I run PBE calculations in CP2K 2026.2 for 15 point defects in crystals that contain scandium, and the table shows the resulting density of states near the Fermi level and defect formation energy.

\begin{tabular}{lrrrr}
\hline
crystal & crystal structure & defect & DOS within 0.4 eV of the Fermi level (states/eV per atom) & defect formation energy (eV) \\
\hline
ScPt3 & Cu3Au type & N interstitial, cell of 33 atoms & 0.5 & 2.166 \\
ScTaMo4 & F-43m & Mo-on-Sc antisite, cell of 24 atoms & 0.7 & 1.510 \\
ScZr & P3m1 & Sc vacancy (site 2 of 5), cell of 39 atoms & 1.4 & 2.254 \\
Sc4Al2CuIr & R-3m & Sc vacancy (next to 4 Al, 3 Cu and 1 Ir), +0.5\% biaxial strain in the (0001) plane, cell of 31 atoms & 0.7 & 1.782 \\
ScAl2 & cubic Laves & Al vacancy, cell of 23 atoms & 0.7 & 1.132 \\
LiScSn & half-Heusler & Sn-on-Sc antisite, cell of 24 atoms & 0.3 & 1.315 \\
ScSb & rock salt & Sc vacancy, cell of 31 atoms & 0.3 & 1.536 \\
Ba6NaSc & P-6m2 & Sc-on-Ba antisite (site 2 of 2), cell of 24 atoms & 1.9 & 1.071 \\
ScBAs2 & Cm & O interstitial, cell of 37 atoms & 0.2 & -2.706 \\
ScAuGe & P6\_3mc & Au vacancy, cell of 35 atoms & 0.2 & 1.185 \\
Sc3In & P6\_3/mmc & Sc interstitial, cell of 25 atoms & 1.3 & 3.195 \\
Sc3Ga8Au3 & Immm & Sc vacancy (18-fold site), cell of 27 atoms & 0.4 & 1.736 \\
ScTe & P6\_3/mmc & Sc interstitial, cell of 33 atoms & 0.8 & 4.578 \\
CsScBr2Cl & Cmmm & Cs vacancy, +2.25\% biaxial strain in the (110) plane, cell of 29 atoms & 0.6 & 1.111 \\
ScTaN2 & P6\_3/mmc & Sc vacancy, cell of 31 atoms & 0.2 & 4.702 \\
\hline
\end{tabular}

Between the density of states near the Fermi level and the defect formation energy, this table shows no clear relation. The defect formation energy is highest for the Sc vacancy in ScTaN2, at 4.702 eV, and lowest for the O interstitial in ScBAs2, at -2.706 eV. These are neutral defects, and the energies count atoms as exchanged with the pure elements.